### Crystals that contain gold: volume per atom, elastic constant C33 and elastic constant C11

I ran PET-OMat-S calculations in UPET for 12 crystals that contain gold. The table gives their volume per atom, elastic constant C33 and elastic constant C11.

| crystal | volume per atom (Å³) | C33 (GPa) | C11 (GPa) |
|---|---|---|---|
| Ni3Au5 (P4mm) | 15.205 | 163 | 166 |
| Al4CuAu (I422) | 16.335 | 139 | 136 |
| Li3Au5 (P3m1) | 17.057 | 93 | 83 |
| InAuPd2 (P4_2/mmc) | 17.252 | 159 | 127 |
| CrAuS2 (P-3m1) | 17.436 | 118 | 117 |
| AgAu4Pd (P-6m2) | 17.753 | 235 | 170 |
| Cd3CoAgAu3 (P4mm) | 18.114 | 119 | 119 |
| CoCu2AuSn4 (P3m1) | 19.651 | 132 | 111 |
| InAu (P4/mmm) | 21.402 | 111 | 72 |
| Na3AuCl4 (I4/mmm) | 22.702 | 34 | 48 |
| V2CuAuTe4 (P-6m2) | 27.813 | 180 | 35 |
| Sr2AgAuSb2 (P-6m2) | 29.071 | 50 | 107 |

The volume per atom of Sr2AgAuSb2 is the largest here, 29.071 Å³. The volume per atom of Ni3Au5 is the smallest, 15.205 Å³. Volume per atom and elastic constant C11 mostly move in opposite directions. Where the volume per atom is larger, the elastic constant C11 is usually lower. Cd3CoAgAu3 is one case that doesn't fit. Its volume per atom of 18.114 Å³ is larger than the 17.057 Å³ of Li3Au5. Its elastic constant C11 of 119 GPa is higher than the 83 GPa of Li3Au5.